This table holds calculated values of Young's modulus, elastic constant C12 and longitudinal speed of sound for 8 crystals that contain lanthanum. The calculations used SevenNet-l3i5 and were run in SevenNet 0.13.0.

```json
[
  {"crystal": "La2MgSiO6", "structure": "P4/mmm", "Young's modulus (GPa)": 252.7, "C12 (GPa)": 121.6, "longitudinal speed of sound (km/s)": 7.06},
  {"crystal": "La3ScO", "structure": "Pm-3m", "Young's modulus (GPa)": 52.2, "C12 (GPa)": 45.5, "longitudinal speed of sound (km/s)": 3.81},
  {"crystal": "KLaRu2O6", "structure": "P4/mmm", "Young's modulus (GPa)": 157.4, "C12 (GPa)": 93.3, "longitudinal speed of sound (km/s)": 6.27},
  {"crystal": "NaLaSi2O6", "structure": "P4/mmm", "Young's modulus (GPa)": 234.4, "C12 (GPa)": 141.2, "longitudinal speed of sound (km/s)": 7.45},
  {"crystal": "La3Al2RuO9", "structure": "P4/mmm", "Young's modulus (GPa)": 178.0, "C12 (GPa)": 159.4, "longitudinal speed of sound (km/s)": 6.37},
  {"crystal": "La2TiSnO6", "structure": "R-3", "Young's modulus (GPa)": 89.8, "C12 (GPa)": 108.8, "longitudinal speed of sound (km/s)": 4.70},
  {"crystal": "LaTaSi2O8", "structure": "I-4m2", "Young's modulus (GPa)": 164.6, "C12 (GPa)": 50.0, "longitudinal speed of sound (km/s)": 6.61},
  {"crystal": "La2AsO2", "structure": "I4/mmm", "Young's modulus (GPa)": 70.9, "C12 (GPa)": 58.7, "longitudinal speed of sound (km/s)": 3.87}
]
```

La3Al2RuO9 reaches the highest elastic constant C12 in the table (159.4 GPa), while La3ScO has the lowest (45.5 GPa). As the Young's modulus grows, the elastic constant C12 tends to grow with it, though not in every case. An exception appears between La2MgSiO6 (Young's modulus 252.7 GPa, elastic constant C12 121.6 GPa) and La3Al2RuO9 (Young's modulus 178.0 GPa, elastic constant C12 159.4 GPa). The Young's modulus is higher for La2MgSiO6, but its elastic constant C12 is lower.